The following table gives calculated values of band gap and effective hole mass for 8 crystals that contain gallium. The calculations were carried out in GPAW at the LDA level. The crystal structures were taken from an earlier relaxation with r2SCAN. The mean atomic mass in the table is not a result of the calculations but follows directly from the chemical formula.

<table>
<tr><th>crystal</th><th>structure</th><th>mean atomic mass (u)</th><th>band gap (eV)</th><th>hole mass (mₑ)</th></tr>
<tr><td>Ga3InAsP3</td><td>Cm</td><td>61.48</td><td>0.783</td><td>0.1</td></tr>
<tr><td>Ga4As3P</td><td>Cm</td><td>66.83</td><td>0.600</td><td>0.1</td></tr>
<tr><td>AlGa3O6</td><td>R3</td><td>33.21</td><td>3.437</td><td>1.4</td></tr>
<tr><td>GaAlN2</td><td>Pca2_1</td><td>31.18</td><td>3.138</td><td>0.6</td></tr>
<tr><td>GaAl3N4</td><td>Cm</td><td>25.84</td><td>3.629</td><td>0.7</td></tr>
<tr><td>AlGaInP3</td><td>Cm</td><td>50.74</td><td>1.416</td><td>0.2</td></tr>
<tr><td>AlGa3SbP3</td><td>Pmm2</td><td>56.35</td><td>0.644</td><td>0.2</td></tr>
<tr><td>Al5GaAs5P</td><td>Cm</td><td>50.85</td><td>1.303</td><td>0.2</td></tr>
</table>

The calculated band gap reaches its largest value for GaAl3N4, namely 3.629 eV, and its smallest for Ga4As3P, namely 0.600 eV. As a rule, though not without exceptions, the crystals with a higher mean atomic mass are those with a smaller band gap. An exception to the trend appears when Ga3InAsP3 is compared with AlGa3SbP3. The mean atomic mass of Ga3InAsP3, 61.48 u, is higher than that of AlGa3SbP3, 56.35 u, and still its band gap is larger, 0.783 eV against 0.644 eV. Splitting the table into the 5 crystals that contain phosphorus and the rest, we obtain mean band gap values of 0.949 eV and 3.401 eV, respectively. With LDA, calculated band gaps tend to come out smaller than the measured values.